The table below lists maximum shift of a host atom, outward shift of the neighbours and defect formation energy for 6 antimony vacancies in crystals that contain selenium, all calculated at the PET-OMat-S level with UPET.

```
crystal,crystal structure,defect,max. shift of a host atom (Å),mean outward shift of neighbours (Å),defect formation energy (eV)
Sb6Te8Se,Cm,"Sb vacancy (site 1 of 6), cell of 29 atoms",0.210,0.01,1.77
PdSbSe,P2_13,"Sb vacancy, cell of 23 atoms",0.083,0.05,1.52
Bi2Sb2Te3Se3,–,"Sb vacancy (next to 1 Se and 5 Te), sheet, cell of 19 atoms",1.747,0.05,1.49
BiSbTe2Se,–,"Sb vacancy, sheet, cell of 19 atoms",0.847,0.23,1.45
NiSbSe,P2_13,"Sb vacancy, cell of 23 atoms",0.134,0.08,1.35
Sb2As2Te3Se3,–,"Sb vacancy (next to 3 Se and 2 Te), sheet, cell of 29 atoms",0.700,-0.07,1.15
```

Among these crystals, the Sb vacancy in Sb6Te8Se has the highest defect formation energy (1.77 eV) and the Sb vacancy in Sb2As2Te3Se3 the lowest (1.15 eV). In this table, defect formation energy and maximum shift of a host atom show no clear relation to each other.

Each defect is neutral, and its energy is for atoms exchanged with the pure elements.